## Calculated mean nearest-neighbour distance and density of crystals of four elements

I used CP2K 2026.2 with LDA to calculate the mean nearest-neighbour distance and density of 6 crystals of four elements, and the table lists the results. The column of mean atomic masses is derived from the formulas alone.

| crystal | mean nearest-neighbour distance (Å) | mean atomic mass (u) | density (g/cm³) |
|---|---|---|---|
| MgZnSeS (R3m) | 2.3664 | 50 | 3.76 |
| AlGa2InAs4 (I-42m) | 2.4562 | 73 | 5.13 |
| Al2InSbAs2 (P3m1) | 2.5257 | 73 | 4.70 |
| Sb2P2Te3Se3 (Pm) | 2.5938 | 93 | 5.76 |
| HgSnPb3S5 (I4mm) | 2.7499 | 110 | 7.82 |
| Cd2HgTe2S (Imm2) | 2.6703 | 119 | 6.49 |

- HgSnPb3S5 has the largest mean nearest-neighbour distance in the table, at 2.7499 Å, while MgZnSeS has the smallest, at 2.3664 Å.
- Crystals with a higher density mostly have a larger mean nearest-neighbour distance as well.
- Compared with Al2InSbAs2, AlGa2InAs4 has a higher density, 5.13 g/cm³ against 4.70 g/cm³. Its mean nearest-neighbour distance, however, is smaller: 2.4562 Å for AlGa2InAs4 and 2.5257 Å for Al2InSbAs2.

Measured volumes are usually slightly larger than those from LDA, and the calculated densities are accordingly slightly too high.